Summary of Fermi velocity, volume per atom and maximum atomic spin moment across crystals that contain manganese

Calculated Fermi velocity, volume per atom and maximum atomic spin moment for 9 crystals that contain manganese are tabulated here. Method: optB86b-vdW, program: VASP 6.6.1. The mean atomic mass is not a calculated result. It follows from the formula.

\begin{tabular}{lrrrrr}
\hline
crystal & structure & mean Fermi velocity (×10⁵ m/s) & volume per atom (Å³) & max. spin moment of an atom (μB) & mean atomic mass (u) \\
\hline
Mn3Al & I4/mmm & 2.51 & 12.098 & 2.450 & 48 \\
MnCuSb & half-Heusler & 5.38 & 18.293 & 3.855 & 80 \\
MnFe & CsCl type & 3.07 & 10.838 & 1.611 & 55 \\
MnGaPd2 & Heusler & 6.33 & 14.449 & 3.743 & 84 \\
Mn2Co & Fmmm & 2.09 & 10.745 & 1.497 & 56 \\
MnPtSb & half-Heusler & 7.41 & 19.752 & 3.793 & 124 \\
MnPdSb & half-Heusler & 7.75 & 19.560 & 3.850 & 94 \\
MgMnBi & half-Heusler & 2.42 & 23.179 & 3.458 & 96 \\
MnZn & CsCl type & 2.96 & 12.982 & 2.792 & 60 \\
\hline
\end{tabular}

Crystals with a larger volume per atom mostly have a larger maximum atomic spin moment. Not every pair follows this. For MgMnBi the volume per atom is 23.179 Å³, for MnCuSb it is 18.293 Å³, yet the maximum atomic spin moment of MgMnBi, at 3.458 μB, is smaller than the 3.855 μB of MnCuSb.